The following table contains the calculated longitudinal speed of sound, mean nearest-neighbour distance and shear modulus for 10 crystals of space group Amm2. All values were obtained with PET-OMAD-S in UPET 0.3.1.

| crystal | longitudinal speed of sound (km/s) | mean nearest-neighbour distance (Å) | shear modulus (GPa) |
|---|---|---|---|
| La2Hg3Pt3 | 2.92 | 2.877 | 24.94 |
| Ag7Au2Sn3 | 3.07 | 2.872 | 8.83 |
| CsK5S6 | 3.69 | 2.653 | 9.84 |
| Ti4NbW2MoSi8 | 6.18 | 2.579 | 70.60 |
| HfV3Si8 | 6.84 | 2.456 | 86.63 |
| Al2InBSb2As2 | 4.52 | 2.386 | 30.51 |
| HfTaNb4N6 | 6.86 | 2.184 | 162.01 |
| WMoN2 | 6.26 | 2.158 | 119.13 |
| TaVWN3 | 6.72 | 2.140 | 191.75 |
| Ta2WCN2 | 6.22 | 2.057 | 182.48 |

Among these crystals, the mean nearest-neighbour distance reached its maximum of 2.877 Å for La2Hg3Pt3 and its minimum of 2.057 Å for Ta2WCN2. The shear modulus tended to be lower where the mean nearest-neighbour distance was larger, with some exceptions. For La2Hg3Pt3 and Ag7Au2Sn3, the relation was reversed: La2Hg3Pt3 had the larger mean nearest-neighbour distance (2.877 Å, compared with 2.872 Å), yet its shear modulus (24.94 GPa) was higher than that of Ag7Au2Sn3 (8.83 GPa).